**Crystals that contain mercury: longitudinal speed of sound and maximum zone-centre phonon frequency without LO shift**

The longitudinal speed of sound and maximum zone-centre phonon frequency without LO shift of 9 crystals that contain mercury were calculated with r2SCAN. The program was the unnamed code. The results are in the table.

\begin{tabular}{lrrr}
\hline
crystal & structure & longitudinal speed of sound (km/s) & max. phonon at Γ, no LO shift (cm⁻¹) \\
\hline
SrHg & CsCl type & 2.7 & 87.97 \\
ZnHg2Te3 & Imm2 & 3.0 & 170.49 \\
Hg5Se2S3 & I-4m2 & 3.1 & 256.90 \\
HgCdSe2 & Cm & 3.2 & 180.96 \\
MgZnHgTe3 & P3m1 & 3.3 & 260.92 \\
CdHg3SeS3 & Amm2 & 3.3 & 277.86 \\
CdHg4S5 & I-4m2 & 3.4 & 273.20 \\
Zn2Cd3Hg3Se8 & Cmm2 & 3.5 & 210.02 \\
Ca2CdHgS4 & P3m1 & 3.9 & 329.44 \\
\hline
\end{tabular}

Of all the crystals, Ca2CdHgS4 has the highest longitudinal speed of sound. It is 3.9 km/s. At the other end stands SrHg, with 2.7 km/s. Sort the crystals by maximum zone-centre phonon frequency without LO shift. The longitudinal speed of sound then mostly grows as well. So a higher maximum zone-centre phonon frequency without LO shift tends to mean a higher longitudinal speed of sound. Not every pair follows the trend. Take CdHg3SeS3 and Zn2Cd3Hg3Se8, with a maximum zone-centre phonon frequency without LO shift of 277.86 cm⁻¹ and 210.02 cm⁻¹. The longitudinal speed of sound values are 3.3 km/s and 3.5 km/s. So the longitudinal speed of sound of CdHg3SeS3 is lower, against the trend. 5 crystals in the table contain cadmium. Their mean longitudinal speed of sound is 3.5 km/s. The other crystals have a mean longitudinal speed of sound of 3.0 km/s.